Calculated density, estimated Vickers hardness and minimum optical phonon frequency for crystals of space group Pm

The table below gives the density, estimated Vickers hardness and minimum optical phonon frequency of 13 crystals of space group Pm, calculated with PET-MAD-S 1.6 in UPET. Unlike the other columns, the mean atomic mass is taken from the formula rather than from the calculations.

```
crystal,density (g/cm³),estimated Vickers hardness (GPa),mean atomic mass (u),min. optical phonon at Γ (cm⁻¹)
GaAl3N4,4.0,18.49,26,180
Si5SnC6,4.1,23.72,28,139
Al7GaP8,2.6,7.28,32,99
Ge3Sn3N8,5.6,6.97,49,67
Si5Ge7,4.1,6.92,54,64
Ga4Sb2AsP,5.2,5.70,79,63
Al2In2SbAs3,4.8,4.39,79,53
Ga6Sb3As2P,5.3,5.54,80,49
AlIn5As4P2,5.0,4.33,80,44
GaIn3SbP3,4.9,4.45,79,41
In2BSb2As,5.8,4.10,93,37
In8Sb3As5,5.6,3.36,104,35
Al2GaIn5Sb2As6,5.2,4.18,87,32
```

At 180 cm⁻¹, the minimum optical phonon frequency of GaAl3N4 exceeds that of every other entry, and at 32 cm⁻¹, the minimum optical phonon frequency of Al2GaIn5Sb2As6 is below all the rest. On balance, a higher minimum optical phonon frequency goes with a higher estimated Vickers hardness in this set.

One departure from the trend involves GaAl3N4 and Si5SnC6. The minimum optical phonon frequency is 180 cm⁻¹ for GaAl3N4 and 139 cm⁻¹ for Si5SnC6, whereas the estimated Vickers hardness is 18.49 GPa and 23.72 GPa respectively, so the estimated Vickers hardness of GaAl3N4 is lower despite its higher minimum optical phonon frequency. Splitting the table, the 7 entries that contain antimony average 44 cm⁻¹ in minimum optical phonon frequency, compared with 99 cm⁻¹ for the others.

Calculations of this sort leave open whether each of these crystals can be made. Some have so far existed only on paper.